**Band gap and formation energy of crystals of space group Imm2 that contain oxygen from calculation**

We calculated the band gap and formation energy of 10 crystals of space group Imm2 that contain oxygen with PBE, using Quantum ESPRESSO 7.5, and collect the results in the table below. Unlike the other columns, the mean atomic mass does not result from the calculations and is obtained from the formula alone.

| crystal | band gap (eV) | mean atomic mass (u) | formation energy (eV/atom) |
|---|---|---|---|
| HfTiPb2O6 | 2.5 | 73.7 | -2.391 |
| Zn2BeO3 | 1.7 | 31.3 | -1.793 |
| TiAl2PbO6 | 1.4 | 40.5 | -2.405 |
| AlInCu2O4 | 0.9 | 41.6 | -1.526 |
| Zn3SO2 | 0.5 | 43.4 | -1.152 |
| Zn6SiGeO2 | 0.0 | 52.5 | -0.211 |
| BaSrRu2O6 | 0.0 | 52.3 | -1.752 |
| MgCo2O3 | 0.0 | 31.7 | -1.264 |
| TiTa2VO8 | 0.0 | 49.1 | -2.743 |
| TiVO4 | 0.0 | 27.1 | -2.669 |

We find no evident connection between the band gap and the formation energy for this set of crystals.

With PBE, calculated band gaps usually fall below the measured ones.